# Electron affinity, band gap and ionisation energy across films that contain germanium

I ran 8 films that contain germanium through VASP at the PBE+D3(BJ) level. The table gives their electron affinity, band gap and ionisation energy. Before these runs, the structures were relaxed with a different method, PBEsol.

| crystal | crystal structure | film | electron affinity (eV) | band gap (eV) | ionisation energy (eV) |
|---|---|---|---|---|---|
| SiGe2Sn(11-20) | R3m | 8.2 Å, H-capped | 3.5 | 1.043 | 4.529 |
| SnGeSiC(11-20) | P3m1 | 3.7 Å | 4.0 | 0.748 | 4.754 |
| Si2GeC(100) | Pmn2_1 | 8.5 Å | 4.4 | 0.338 | 4.769 |
| Al2SiGeO7(010) | Cm | 3.9 Å | 4.5 | 1.174 | 5.688 |
| Si2GeN4(010) | P2_1/m | 5.9 Å | 4.5 | 1.695 | 6.169 |
| SiGeN2O(100) | P2_1 | 4.8 Å | 4.2 | 2.673 | 6.891 |
| GeSnO4(001) | P2_1/c | 7.4 Å | 6.4 | 0.937 | 7.354 |
| GeO2(0001) | P3_221 | 7.6 Å | 5.5 | 2.689 | 8.204 |

GeSnO4(001) has the largest electron affinity, at 6.4 eV. SiGe2Sn(11-20) has the smallest, at 3.5 eV. Crystals with a larger electron affinity mostly have a higher ionisation energy as well. It's a tendency, not a rule. Compare Al2SiGeO7(010) with SiGeN2O(100). Al2SiGeO7(010) has a larger electron affinity (4.5 eV against 4.2 eV). Its ionisation energy, though, is lower: 5.688 eV against 6.891 eV. Of these crystals, 4 contain oxygen. Their mean electron affinity is 5.2 eV, against 4.1 eV for the rest.